## Single layers: effective hole mass and electron affinity

Below are 12 single layers with their effective hole mass and electron affinity, all calculated with LDA using SIESTA 5.4.2.

| crystal | hole mass (mₑ) | electron affinity (eV) |
|---|---|---|
| Hf3TeSeS4 | 0.206 | 5.19 |
| SiS2 | 0.318 | 5.09 |
| PtSnSe2S2 | 0.480 | 5.04 |
| BaBi2Te4 | 0.492 | 4.67 |
| ZrBrN | 0.443 | 4.65 |
| GeSnBi4Te8 | 0.549 | 4.47 |
| In4Te2SeS | 0.245 | 4.37 |
| Cu2WS4 | 0.533 | 4.15 |
| Al2SeS | 3.098 | 4.06 |
| GeAs | 0.356 | 3.82 |
| GeTe | 0.083 | 3.61 |
| GeS | 0.143 | 3.51 |

The effective hole mass ranges from 0.083 mₑ for GeTe to 3.098 mₑ for Al2SeS. Across this table, effective hole mass and electron affinity vary without a clear connection.